# Results for crystals with the rock-salt structure: effective hole masses

The following table gives 13 crystals with the rock-salt structure together with their effective hole masses, as obtained from LDA calculations run in Elk. Before these calculations, the structures had been relaxed with another method, r2SCAN. Unlike the other columns, the mean atomic mass needs no calculation of this kind, since it is fixed by the formula.

<table>
<tr><th>crystal</th><th>hole mass (mₑ)</th><th>mean atomic mass (u)</th></tr>
<tr><td>MgS</td><td>0.477</td><td>28.18</td></tr>
<tr><td>SrSe</td><td>0.402</td><td>83.30</td></tr>
<tr><td>MgSe</td><td>0.332</td><td>51.64</td></tr>
<tr><td>NaBr</td><td>0.926</td><td>51.45</td></tr>
<tr><td>CsF</td><td>1.893</td><td>75.95</td></tr>
<tr><td>CaSe</td><td>0.377</td><td>59.52</td></tr>
<tr><td>TlF</td><td>0.459</td><td>111.69</td></tr>
<tr><td>CaS</td><td>0.473</td><td>36.07</td></tr>
<tr><td>InF</td><td>0.227</td><td>66.91</td></tr>
<tr><td>SrS</td><td>0.500</td><td>59.84</td></tr>
<tr><td>AgCl</td><td>0.666</td><td>71.66</td></tr>
<tr><td>CsH</td><td>0.641</td><td>66.96</td></tr>
<tr><td>AgBr</td><td>0.531</td><td>93.89</td></tr>
</table>

We looked for a connection between mean atomic mass and effective hole mass in these data but found none that is clear. CsF stands out with the largest effective hole mass in the table (1.893 mₑ), while the smallest effective hole mass belongs to InF (0.227 mₑ). The series MgS 0.477 mₑ, CaS 0.473 mₑ, SrS 0.500 mₑ shows no steady group trend: as the element that changes moves down its group, the effective hole mass goes up at some steps and down at others.